### Point defects in crystals that contain carbon: maximum shift of a host atom and maximum gap near the Fermi level

Using GFN1-xTB in tblite, we calculated the maximum shift of a host atom and maximum gap near the Fermi level of 7 point defects in crystals that contain carbon, and the results are listed below.

| crystal | crystal structure | defect | max. shift of a host atom (Å) | max. gap near the Fermi level (eV) |
|---|---|---|---|---|
| Si5SnC6 | P3m1 | C vacancy (site 5 of 6), cell of 47 atoms | 0.5 | 0.2 |
| Si4SnC5 | R3m | Cu interstitial, cell of 31 atoms | 0.2 | 1.1 |
| Si7SnC8 | Cm | Si vacancy (site 5 of 7), cell of 31 atoms | 0.4 | 1.6 |
| GeC | – | C-on-Ge antisite, sheet, cell of 32 atoms | 0.4 | 1.7 |
| GeSiC2 | P3m1 | C-on-Si antisite (site 2 of 2), cell of 32 atoms | 0.3 | 1.8 |
| SiC | R3m | Li interstitial, +2% biaxial strain in the (111) plane, cell of 55 atoms | 0.1 | 1.9 |
| C | diamond | C vacancy, cell of 53 atoms | 0.1 | 4.9 |

Crystals with a larger maximum gap near the Fermi level tend to have a smaller maximum shift of a host atom, though there are exceptions. Exceptions exist. Take the C-on-Ge antisite in GeC: its maximum gap near the Fermi level, 1.7 eV, is larger than that of the Cu interstitial in Si4SnC5, 1.1 eV. Yet its maximum shift of a host atom, 0.4 Å, is larger than that of the Cu interstitial in Si4SnC5, 0.2 Å. Of all entries, the C vacancy in C has the largest maximum gap near the Fermi level at 4.9 eV, and the C vacancy in Si5SnC6 has the smallest maximum gap near the Fermi level at 0.2 eV.